For 12 films with (001) faces, we calculated the mean nearest-neighbour distance and surface energy with MACE-MPA-0, using MACE, and the results are collected in the table below.

```
crystal,crystal structure,film,mean nearest-neighbour distance (Å),surface energy (J/m²)
Ir(001),fcc,9.6 Å,2.658,2.86
MnFe2(001),I4/mmm,10.6 Å,2.460,2.76
Ni(001),fcc,5.3 Å,2.421,2.64
Al2CoNi(001),P2_1,18.3 Å,2.389,2.48
CoSi(001),P2_13,8.9 Å,2.299,1.99
TaC(001),rock salt,11.2 Å,2.182,1.92
HfO2(001),P4_2/mnm,9.6 Å,1.982,1.77
YSc2N3(001),Cmcm,9.3 Å,2.192,1.14
LuScO3(001),C2/m,5.9 Å,2.093,0.83
CoS2(001),Pa-3,8.1 Å,2.183,0.44
InP(001),rock salt,16.4 Å,2.727,0.24
AgCl(001),rock salt,16.3 Å,2.791,0.14
```

Among these crystals, Ir(001) has the highest surface energy at 2.86 J/m², while AgCl(001) has the lowest at 0.14 J/m². Across these crystals, knowing the mean nearest-neighbour distance says little about the surface energy. The mean nearest-neighbour distance of TaC(001) (2.182 Å) is close to that of CoS2(001) (2.183 Å), whereas their surface energy is clearly different (1.92 J/m² and 0.44 J/m²).